For 8 crystals that contain niobium, the c-axis thermal expansion coefficient at 300 K and Grüneisen parameter given below were calculated with PBEsol using Quantum ESPRESSO.

```
crystal             c-axis thermal expansion coefficient at 300 K (×10⁻⁶/K)  Grüneisen parameter at 300 K
NbIr (P4/mmm)                                                           6.3                          2.29
NbC (WC type)                                                           6.3                          1.91
NbC (NiAs type)                                                         6.5                          1.80
TaNbMo2 (P4/mmm)                                                        5.3                          1.64
NbW2 (I4/mmm)                                                           5.0                          1.58
LiNbS2 (P6_3/mmc)                                                      20.7                          1.35
NaNbSe2 (P6_3/mmc)                                                     18.9                          1.31
TiNbC2 (P-6m2)                                                          5.3                          1.05
```

Knowing the Grüneisen parameter of one of these crystals gives little indication of its c-axis thermal expansion coefficient at 300 K. Among the crystals listed, NbIr has the largest Grüneisen parameter, at 2.29, and TiNbC2 the smallest Grüneisen parameter, at 1.05.